The table lists the effective electron mass, formation energy and effective hole mass of 6 crystals of space group P1. All values were calculated with PBE in SIESTA 5.4.2.

| crystal | electron mass (mₑ) | formation energy (eV/atom) | hole mass (mₑ) |
|---|---|---|---|
| Zn3CdHg2S6 | 0.1 | -0.631 | 0.297 |
| Zn4SiGe2SnN8 | 0.2 | -0.365 | 0.496 |
| Mg3ZnSi2Ge2N8 | 0.3 | -0.910 | 1.579 |
| Li2AsPSe4 | 0.3 | -0.573 | 0.554 |
| Mg4Zr2SiSnN8 | 0.4 | -1.119 | 2.165 |
| SiGeC2O8 | 1.4 | -1.462 | 4.342 |

As a rule of thumb, a larger effective hole mass comes with a lower formation energy in this table. Some crystals do not follow it. Zn4SiGe2SnN8 is an exception. Its effective hole mass is larger than that of Zn3CdHg2S6 (0.496 mₑ against 0.297 mₑ). Yet its formation energy is higher: -0.365 eV/atom against -0.631 eV/atom. The highest formation energy belongs to Zn4SiGe2SnN8 (-0.365 eV/atom). The lowest formation energy belongs to SiGeC2O8 (-1.462 eV/atom). For the 3 crystals that contain zinc, the formation energy averages -0.635 eV/atom. For the remaining crystals it averages -1.051 eV/atom.